**Calculated effective electron mass, formation energy and volume per atom of crystals that contain arsenic**

Calculations with BEEF-vdW in VASP gave the effective electron mass, formation energy and volume per atom of the 6 crystals that contain arsenic in this table.

| crystal | electron mass (mₑ) | formation energy (eV/atom) | volume per atom (Å³) |
|---|---|---|---|
| Al5Sb2As3 (Imm2) | 0.10 | −0.3288 | 26.264 |
| Al4Cu2AsPSe4 (C222) | 0.16 | −0.6007 | 22.531 |
| MgBeGe2As4 (I-4) | 0.20 | −0.1784 | 23.185 |
| MgBeSi2As4 (I-4) | 0.24 | −0.2016 | 21.850 |
| CaBiAsO6 (P312) | 0.44 | −1.5733 | 13.830 |
| BaBiAsO6 (P312) | 0.50 | −1.5922 | 16.217 |

As a tendency, the formation energy is higher where the volume per atom is larger. An exception: Al5Sb2As3 has a larger volume per atom than MgBeGe2As4 (26.264 Å³ against 23.185 Å³), and still its formation energy of −0.3288 eV/atom is lower than that of MgBeGe2As4, −0.1784 eV/atom. Of these, MgBeGe2As4 has the highest formation energy (−0.1784 eV/atom) and BaBiAsO6 the lowest formation energy (−1.5922 eV/atom).